# Table of calculated minimum direct gap and ionisation energy for films with (100) faces

This section reports calculated minimum direct gap and ionisation energy for 9 films with (100) faces. All values were obtained with HSE06 as implemented in VASP. All calculations were performed on structures that had been relaxed beforehand with r2SCAN.

| crystal | crystal structure | film | minimum direct gap (eV) | ionisation energy (eV) |
|---|---|---|---|---|
| Sr2ZrTiO6(100) | I4/m | 5.6 Å | 5.08 | 6.42 |
| B3P2N(100) | Imm2 | 6.0 Å | 2.27 | 6.10 |
| Ga3In2Sb5(100) | Imm2 | 8.9 Å | 1.35 | 4.97 |
| AlGa4Sb5(100) | Imm2 | 8.7 Å | 1.28 | 5.00 |
| TiO2(100) | rutile | 6.9 Å | 3.73 | 8.81 |
| ThSeO(100) | P4/nmm | 4.0 Å | 3.98 | 6.63 |
| HfSiO4(100) | P-42_1m | 4.5 Å | 6.99 | 9.33 |
| Ga2InSbAs2(100) | Imm2 | 6.3 Å | 1.27 | 5.16 |
| Al2CuAsSe2(100) | I-4m2 | 3.9 Å | 1.82 | 5.41 |

In general, the ionisation energy is higher where the minimum direct gap is larger, with some exceptions. One departure from the trend concerns Sr2ZrTiO6(100) and TiO2(100). With a minimum direct gap of 5.08 eV, Sr2ZrTiO6(100) lies above TiO2(100) at 3.73 eV, but its ionisation energy, 6.42 eV, is lower than that of TiO2(100), 8.81 eV. The largest minimum direct gap in the table belongs to HfSiO4(100) (6.99 eV), the smallest to Ga2InSbAs2(100) (1.27 eV). The mean minimum direct gap is 4.95 eV for the 4 crystals that contain oxygen and 1.60 eV for all other crystals in the table.